# Calculated density of states near the Fermi level, defect formation energy, outward shift of the neighbours and maximum shift of a host atom of point defects in crystals that contain antimony

For 9 point defects in crystals that contain antimony, the density of states near the Fermi level, defect formation energy, outward shift of the neighbours and maximum shift of a host atom were determined by calculation. The method was PBEsol and the code was the unnamed code.

| crystal | crystal structure | defect | DOS within 0.4 eV of the Fermi level (states/eV per atom) | defect formation energy (eV) | mean outward shift of neighbours (Å) | max. shift of a host atom (Å) |
|---|---|---|---|---|---|---|
| NiSbSe | P2_13 | Ni-on-Se antisite, cell of 24 atoms | 0.534 | 2.1 | -0.07 | 0.43 |
| Ta2AgSb3 | P-4m2 | Sb vacancy (8-fold site), cell of 23 atoms | 0.654 | 3.0 | -0.14 | 0.36 |
| LaScSb | I4/mmm | Sb-on-Sc antisite, cell of 30 atoms | 1.174 | -0.3 | -0.01 | 0.30 |
| In4SbAs2P | Cmmm | P-on-In antisite (next to 2 As, 2 P and 2 Sb), cell of 32 atoms | 0.451 | 0.5 | -0.12 | 0.29 |
| In7Sb2As5 | Immm | In vacancy (site 2 of 4), cell of 27 atoms | 0.562 | 1.8 | 0.11 | 0.23 |
| Ga4Sb2AsP | Cm | Ga-on-Sb antisite (site 1 of 2), cell of 32 atoms | 0.153 | 0.9 | -0.17 | 0.23 |
| CoSbS | Pmn2_1 | S-on-Sb antisite, cell of 24 atoms | 0.338 | 0.2 | -0.14 | 0.22 |
| MnCuSb | I-4m2 | Mn-on-Sb antisite, cell of 24 atoms | 0.468 | 2.1 | -0.03 | 0.12 |
| ZnSnSbAs | R3m | As-on-Sn antisite, cell of 28 atoms | 0.138 | 0.7 | -0.10 | 0.10 |

In broad terms, the density of states near the Fermi level tends to be higher where the maximum shift of a host atom is larger. The Ga-on-Sb antisite in Ga4Sb2AsP and the Mn-on-Sb antisite in MnCuSb run counter to this tendency. The maximum shift of a host atom of the Ga-on-Sb antisite in Ga4Sb2AsP (0.23 Å) exceeds that of the Mn-on-Sb antisite in MnCuSb (0.12 Å), whereas the density of states near the Fermi level of the Ga-on-Sb antisite in Ga4Sb2AsP (0.153 states/eV per atom) is lower than that of the Mn-on-Sb antisite in MnCuSb (0.468 states/eV per atom).